## Record of maximum atomic spin moment, gap between filled and empty levels and substitution energy for sodium-doped crystals

This entry records the maximum atomic spin moment, gap between filled and empty levels and substitution energy of 7 sodium-doped crystals. The values came from HSE06 calculations run in the unnamed code.

| crystal | crystal structure | defect | max. spin moment of an atom (μB) | gap between filled and empty levels (eV) | substitution energy (eV) |
|---|---|---|---|---|---|
| MgSe | wurtzite | Na-doped, cell of 36 atoms | 0.178 | 0.000 | 2.7 |
| GeO2 | P4_2/mnm | Na-doped, cell of 48 atoms | 0.554 | 0.037 | 9.1 |
| MgSiN2 | Pna2_1 | Na-doped, cell of 32 atoms | 0.471 | 1.084 | 3.9 |
| SrO2 | Cmcm | Na-doped, cell of 48 atoms | 0.340 | 1.419 | 4.2 |
| ZrO2 | P2_1/c | Na-doped, cell of 24 atoms | 0.846 | 2.099 | 12.5 |
| Ta2O5 | C2/c | Na-doped, cell of 28 atoms | 1.325 | 2.269 | 13.6 |
| TiO2 | I4_1/amd | Na-doped, cell of 54 atoms | 0.343 | 2.924 | 9.9 |

The table showed a tendency for the substitution energy to be higher in crystals whose maximum atomic spin moment was larger. One case ran the other way: Na-doped GeO2, with the larger maximum atomic spin moment (0.554 μB against 0.343 μB for Na-doped TiO2), had a substitution energy of 9.1 eV, lower than the 9.9 eV of Na-doped TiO2.

Energies of the neutral defects were referenced to the pure elements, with which atoms were exchanged.